# Table of maximum shift of a host atom, outward shift of the neighbours and gap between filled and empty levels for sulfur vacancies

For each of 9 sulfur vacancies, the table gives the maximum shift of a host atom, outward shift of the neighbours and gap between filled and empty levels as calculated with PBE in GPAW 26.7.0.

| crystal | crystal structure | defect | max. shift of a host atom (Å) | mean outward shift of neighbours (Å) | gap between filled and empty levels (eV) |
|---|---|---|---|---|---|
| Ge2TeS | Pm | S vacancy, +0.8% biaxial strain in the (001) plane, cell of 31 atoms | 1.6 | −0.494 | 0.3 |
| AlH3S3 | P2_12_12_1 | S vacancy (site 1 of 3), cell of 27 atoms | 1.6 | −1.441 | 2.8 |
| Al4SiGeS10 | Pmn2_1 | S vacancy (site 4 of 8), cell of 31 atoms | 0.8 | −0.103 | 1.9 |
| Zn3CdS4 | P3m1 | S vacancy (site 2 of 4), cell of 31 atoms | 0.7 | −0.100 | 1.5 |
| ZrHf2Se3S3 | – | S vacancy (next to 1 Hf and 2 Zr), sheet, cell of 26 atoms | 0.3 | 0.340 | 0.0 |
| GeSeS | – | S vacancy, sheet, cell of 35 atoms | 0.3 | 0.317 | 0.0 |
| SnPbSeS | R3m | S vacancy, cell of 27 atoms | 0.2 | −0.038 | 0.2 |
| RbYS2 | R-3m | S vacancy, cell of 27 atoms | 0.1 | 0.063 | 0.0 |
| PbS | rock salt | S vacancy, cell of 31 atoms | 0.0 | 0.019 | 0.0 |

Where the maximum shift of a host atom is larger, the gap between filled and empty levels is generally larger too. The tendency does not hold for the S vacancy in Ge2TeS and the S vacancy in Al4SiGeS10. Here the crystal with the larger maximum shift of a host atom, the S vacancy in Ge2TeS (1.6 Å against 0.8 Å), has the smaller gap between filled and empty levels (0.3 eV against 1.9 eV). For the 3 crystals that contain selenium, the maximum shift of a host atom averages 0.3 Å. The remaining entries average 0.8 Å.